# Table of volumes per atom for crystals of space group Imm2

This table holds calculated values of the volumes per atom for 6 crystals of space group Imm2. The calculations were done in the unnamed code at the HSE06 level. The mean atomic mass is not a calculated result. It follows directly from the chemical formula.

```
crystal,mean atomic mass (u),volume per atom (Å³)
YSc3InN5,41,12.2
CaHf2PbO6,70,13.4
SrHf2PbO6,75,13.8
BaHf2PbO6,80,14.5
LiIn2BiSeS,93,28.7
V3Ir4W,138,13.8
```

The largest volume per atom in the table belongs to LiIn2BiSeS (28.7 Å³). The smallest volume per atom belongs to YSc3InN5 (12.2 Å³). There is a general tendency for the mean atomic mass to be higher in crystals whose volume per atom is larger. An exception appears with BaHf2PbO6 and V3Ir4W. The mean atomic mass of BaHf2PbO6 is lower (80 u, against 138 u for V3Ir4W), even though BaHf2PbO6 has the larger volume per atom (14.5 Å³, against 13.8 Å³). The series CaHf2PbO6 13.4 Å³, SrHf2PbO6 13.8 Å³, BaHf2PbO6 14.5 Å³ changes only one element, taken from successive rows of one group. The volume per atom grows at every step.

It is worth remembering that not all crystals considered here are known to be makeable. Calculations of this kind cannot settle that, and some exist only on paper.